### Lattice parameter a and net spin moment per atom for crystals of space group Im-3

Below are the lattice parameter a and net spin moment per atom of 16 crystals of space group Im-3. These were computed, not measured. We used PBE+U as run in VASP.

| crystal | a (Å) | net moment per atom (μB) |
|---|---|---|
| LiMn4Fe3O12 | 7.42 | 0.1 |
| Co7BiO12 | 7.20 | 0.1 |
| LiCo3Pt4O12 | 7.56 | 0.1 |
| Cr3Sn4PbO12 | 7.91 | 0.2 |
| NaTi4Ni3O12 | 7.46 | 0.2 |
| Ni3Sn4PbO12 | 7.83 | 0.3 |
| EuOs4Sb12 | 9.44 | 0.4 |
| EuPd4Bi12 | 10.02 | 0.4 |
| GdPt4Ge12 | 8.72 | 0.4 |
| GdNi4As12 | 8.50 | 0.4 |
| KCr4Ni3O12 | 7.40 | 0.7 |
| CaMn3Ni4O12 | 7.37 | 0.8 |
| SrMn3Ni4O12 | 7.41 | 0.8 |
| BaMn3Ni4O12 | 7.48 | 0.8 |
| CaCr3Co4O12 | 7.34 | 0.8 |
| Eu12Fe6Au | 10.51 | 3.9 |

No clear pattern connected net spin moment per atom with lattice parameter a among these crystals. The largest lattice parameter a belonged to Eu12Fe6Au. It came to 10.51 Å. The smallest belonged to Co7BiO12, at 7.20 Å. The mean lattice parameter a was 9.99 Å for the 3 crystals that contain europium. It was 7.66 Å for all other crystals. Down one group of the periodic table, the lattice parameter a went up step by step: CaMn3Ni4O12 7.37 Å, SrMn3Ni4O12 7.41 Å, BaMn3Ni4O12 7.48 Å.